**Status of the volume per atom, minimum optical phonon frequency and maximum zone-centre phonon frequency without LO shift calculations for crystals of four elements**

The table below lists the volume per atom, minimum optical phonon frequency and maximum zone-centre phonon frequency without LO shift I have calculated so far for 15 crystals of four elements, using PET-OMat-S in UPET.

<table>
<tr><th>crystal</th><th>structure</th><th>volume per atom (Å³)</th><th>min. optical phonon at Γ (cm⁻¹)</th><th>max. phonon at Γ, no LO shift (cm⁻¹)</th></tr>
<tr><td>V4AlPd2Bi</td><td>Cm</td><td>15.71</td><td>78.09</td><td>302</td></tr>
<tr><td>Cd4Sb6ICl</td><td>C2</td><td>34.60</td><td>24.42</td><td>176</td></tr>
<tr><td>Sc2Al3BN6</td><td>Cm</td><td>10.87</td><td>-392.30</td><td>967</td></tr>
<tr><td>Ti2Co3PtSi2</td><td>Pm</td><td>13.12</td><td>70.51</td><td>353</td></tr>
<tr><td>ZrMoCN</td><td>P3m1</td><td>11.18</td><td>152.37</td><td>705</td></tr>
<tr><td>ZrTlCuN2</td><td>P-4m2</td><td>18.62</td><td>34.75</td><td>494</td></tr>
<tr><td>NbMoCN</td><td>P4/mmm</td><td>10.73</td><td>-255.56</td><td>499</td></tr>
<tr><td>TiZnCO</td><td>R3m</td><td>12.74</td><td>135.12</td><td>742</td></tr>
<tr><td>Cu3Au2PdSn2</td><td>Pm</td><td>16.57</td><td>46.13</td><td>183</td></tr>
<tr><td>LiNi2AgO4</td><td>P2/m</td><td>9.90</td><td>50.00</td><td>514</td></tr>
<tr><td>Zn2CdAsP</td><td>P4mm</td><td>21.73</td><td>-26.74</td><td>240</td></tr>
<tr><td>Zn2Cd2TeSe3</td><td>Fmm2</td><td>28.11</td><td>49.91</td><td>187</td></tr>
<tr><td>SrSiGe2S5</td><td>Cm</td><td>22.93</td><td>-286.82</td><td>400</td></tr>
<tr><td>TiTaVB3</td><td>Imm2</td><td>11.19</td><td>195.88</td><td>652</td></tr>
<tr><td>BaTiFe2O6</td><td>R3</td><td>12.33</td><td>115.94</td><td>657</td></tr>
</table>

- I find the largest volume per atom for Cd4Sb6ICl, at 34.60 Å³, and the smallest volume per atom for LiNi2AgO4, at 9.90 Å³.
- On the whole, a lower maximum zone-centre phonon frequency without LO shift is mostly found in the crystals whose volume per atom is larger.
- The trend fails for TiZnCO and NbMoCN. TiZnCO leads in volume per atom, 12.74 Å³ to 10.73 Å³, and yet its maximum zone-centre phonon frequency without LO shift of 742 cm⁻¹ is higher than the 499 cm⁻¹ of NbMoCN.
- Although Sc2Al3BN6 (10.87 Å³) and NbMoCN (10.73 Å³) are nearly equal in volume per atom, they differ clearly in maximum zone-centre phonon frequency without LO shift, with 967 cm⁻¹ and 499 cm⁻¹ respectively.

A note on the phonon table: I give imaginary frequencies as negative values. Wherever one appears, the structure is not stable in the form shown. Some of these crystals exist only on paper, and calculations of this kind cannot show whether each of them can be made.